For 16 point defects in crystals that contain tantalum, the change in volume per atom and maximum gap near the Fermi level given here were obtained from calculations with PBEsol, performed in the unnamed code.

| crystal | crystal structure | defect | change in volume (%) | max. gap near the Fermi level (eV) |
|---|---|---|---|---|
| YTaO4 | C2/c | Lu-doped, cell of 24 atoms | -0.773 | 4.028 |
| Li7TaO6 | R3 | S-doped, cell of 56 atoms | 3.801 | 3.720 |
| Ba3SrTa2O9 | P6_3/m | F-doped, cell of 30 atoms | -0.487 | 3.689 |
| LiTaO3 | R3c | Sc-doped, cell of 70 atoms | 0.701 | 3.664 |
| LaTaO4 | Cmc2_1 | Nb-doped, cell of 24 atoms | -0.102 | 3.237 |
| K3TaO8 | I-42m | Nb-doped, cell of 48 atoms | -0.053 | 3.001 |
| TaInO4 | P2/c | 12.5% H | 2.130 | 2.972 |
| Ba4Ta2O9 | P6_3/m | Mo-doped, cell of 30 atoms | -0.846 | 2.829 |
| KLiTaNbO6 | R3 | Ba-doped, cell of 40 atoms | 1.379 | 2.224 |
| TaNO | P2_1/c | Hf-doped, cell of 24 atoms | 1.165 | 1.913 |
| TaNbO5 | P2/m | V-doped, cell of 28 atoms | -1.950 | 1.476 |
| Ta2O5 | Cmmm | 3.33% Se | -0.184 | 1.454 |
| KTaO3 | cubic perovskite | 8.33% N | 1.128 | 1.416 |
| Ta3N5 | Cmcm | 8.33% Sn | 1.116 | 1.392 |
| LiTa2AgO6 | R3 | Mo-doped, cell of 40 atoms | -0.451 | 1.287 |
| Ta3NbO10 | Amm2 | As-doped, cell of 28 atoms | -0.582 | 0.763 |

The maximum gap near the Fermi level does not follow the change in volume per atom in any recognizable way across the crystals listed. Among the crystals in the table, 3 contain niobium. Their mean maximum gap near the Fermi level is 1.488 eV, compared with 2.662 eV for the remainder.